The table lists the minimum direct gap and energy above the bulk of 10 sheets that contain bromine. All values were calculated with PBE+D3(BJ) in VASP.

| crystal | form | minimum direct gap (eV) | energy above the bulk (J/m²) |
|---|---|---|---|
| MoPBr | single layer | 0.307 | 0.956 |
| NaBiAsBr | single layer | 0.432 | 1.059 |
| Bi2Sb2As3Br3 | single layer | 0.495 | 0.211 |
| Ti2BrN2F | single layer | 0.603 | 0.327 |
| NbAlAs2Br2 | single layer | 0.757 | 0.362 |
| CdGeBr6 | 3 layers | 1.383 | 0.210 |
| NaLiNb2Br12 | 2 layers | 1.395 | 0.276 |
| Hf2BrN2Cl | 2 layers | 2.197 | 0.311 |
| CdBr2 | single layer | 3.277 | 0.202 |
| MgCdBr2Cl2 | 2 layers | 3.582 | 0.203 |

In most cases, a higher energy above the bulk goes with a smaller minimum direct gap. Exceptions may occur. NbAlAs2Br2 is an exception. Its energy above the bulk is higher than that of Bi2Sb2As3Br3 (0.362 J/m² against 0.211 J/m²). Yet its minimum direct gap, 0.757 eV, is larger than that of Bi2Sb2As3Br3, 0.495 eV. At the top of the range in minimum direct gap stands MgCdBr2Cl2, with 3.582 eV. At the bottom stands MoPBr, with 0.307 eV.